Volume per atom and density of crystals that contain gallium

Here we compare volume per atom and density for 13 crystals that contain gallium. The values come from calculations with PBE, run in VASP. The mean atomic mass is not a calculated result. It follows from the formula. Volumes from PBE are usually slightly larger than measured ones. So the densities come out slightly too low.

| crystal | structure | mean atomic mass (u) | volume per atom (Å³) | density (g/cm³) |
|---|---|---|---|---|
| Al2GaP3 | P6_3mc | 36.1 | 20.8 | 2.9 |
| CaGa2O2 | C2/m | 42.3 | 20.0 | 3.5 |
| GaO5 | P-43m | 25.0 | 11.5 | 3.6 |
| GaAs5 | P4/mmm | 74.1 | 32.0 | 3.8 |
| Ga2H3 | Pm-3m | 28.5 | 11.1 | 4.3 |
| Ga2AsP | P-4m2 | 61.3 | 22.3 | 4.6 |
| Ga2SbP3 | P6/mmm | 59.0 | 19.8 | 4.9 |
| GaB3As4 | P3m1 | 50.2 | 16.1 | 5.2 |
| Ga2SnSe3 | P-4m2 | 82.5 | 25.2 | 5.4 |
| Ga3BSb2 | P6/mmm | 77.2 | 22.7 | 5.7 |
| Ga8H | I-4m2 | 62.1 | 17.5 | 5.9 |
| GaSnAs | P-6m2 | 87.8 | 23.7 | 6.1 |
| Ga3InN4 | P3m1 | 47.5 | 12.8 | 6.2 |

In most cases, the volume per atom is larger when the mean atomic mass is higher. This is a tendency, not a law. GaB3As4 goes against this. Its mean atomic mass is higher than that of Al2GaP3, 50.2 u against 36.1 u. Yet its volume per atom is smaller: 16.1 Å³ against 20.8 Å³.

The largest volume per atom belongs to GaAs5 (32.0 Å³). The smallest volume per atom belongs to Ga2H3 (11.1 Å³). Split the table in two. The 4 crystals that contain arsenic average 23.5 Å³ in volume per atom, the others 17.9 Å³.